### Calculated maximum shift of a host atom, defect formation energy and outward shift of the neighbours of point defects in crystals that contain germanium

Listed here are the maximum shift of a host atom, defect formation energy and outward shift of the neighbours of 8 point defects in crystals that contain germanium. Each value was computed with PET-OMat-S in UPET 0.3.1.

| crystal | crystal structure | defect | max. shift of a host atom (Å) | defect formation energy (eV) | mean outward shift of neighbours (Å) |
|---|---|---|---|---|---|
| SiGe2Pb | P3m1 | Ge vacancy (next to 1 Pb and 3 Si), cell of 31 atoms | 2.1 | 0.6 | -0.512 |
| Si3Ge3C2 | P3m1 | C vacancy (next to 1 Ge and 3 Si), cell of 31 atoms | 1.5 | -1.9 | -0.280 |
| Si5GeC4 | Cm | C vacancy (site 3 of 4), cell of 29 atoms | 0.6 | 2.9 | -0.141 |
| GeSn2Te2S | P3m1 | Te-on-Sn antisite (3-fold site), cell of 24 atoms | 0.4 | 1.3 | 0.356 |
| K3AuGe4 | Pmmn | Au vacancy, cell of 31 atoms | 0.3 | 1.2 | -0.041 |
| TiTaSiGe | Pmm2 | Ti-on-Ta antisite, cell of 32 atoms | 0.3 | -0.7 | -0.018 |
| Si5GeN8 | R-3m | N vacancy (next to 1 Ge and 3 Si), cell of 27 atoms | 0.1 | 3.5 | 0.020 |
| ZnCu6Ge | P-6m2 | Cu vacancy (site 1 of 2), cell of 23 atoms | 0.1 | 0.6 | -0.028 |

In general, the larger the maximum shift of a host atom, the smaller the outward shift of the neighbours. The Te-on-Sn antisite in GeSn2Te2S and the Cu vacancy in ZnCu6Ge go against this. The maximum shift of a host atom of the Te-on-Sn antisite in GeSn2Te2S is larger, 0.4 Å against 0.1 Å. Yet its outward shift of the neighbours is larger, 0.356 Å against -0.028 Å. Each defect is neutral. Its energy assumes atoms are exchanged with the pure elements.